## Work function, band gap and mean nearest-neighbour distance of films that contain selenium

For 8 films that contain selenium, the work function, band gap and mean nearest-neighbour distance were computed at the PBE level with Quantum ESPRESSO 7.5. The table gives the results.

```
crystal        crystal structure                     film  work function (eV)  band gap (eV)  mean nearest-neighbour distance (Å)
LaSe(001)                      –   9 Å, La at the surface               2.355          0.000                                 2.97
Pb3TeSe2(010)               C2/m                    6.7 Å               4.446          0.000                                 3.07
Sn2SeO3(010)                   –  12 Å, Se at the surface               4.744          0.000                                 2.13
GaInSe2(110)              P4/mmm                    8.6 Å               4.582          0.000                                 2.84
CoAuSe4(010)              P2_1/c                   12.0 Å               5.058          0.000                                 2.44
PbSe(110)              rock salt                    6.6 Å               4.389          0.000                                 3.02
RhSe2(001)                  Pa-3                    9.1 Å               4.717          0.000                                 2.48
PdSe2(001)                  Pa-3                    6.2 Å               5.113          0.000                                 2.49
```

Of all entries, Pb3TeSe2(010) has the largest mean nearest-neighbour distance, 3.07 Å, and Sn2SeO3(010) the smallest, 2.13 Å. As the work function grows, the mean nearest-neighbour distance tends to fall, though not in every case. An exception appears between Pb3TeSe2(010) (work function 4.446 eV, mean nearest-neighbour distance 3.07 Å) and LaSe(001) (work function 2.355 eV, mean nearest-neighbour distance 2.97 Å). The work function is larger for Pb3TeSe2(010), but its mean nearest-neighbour distance is larger.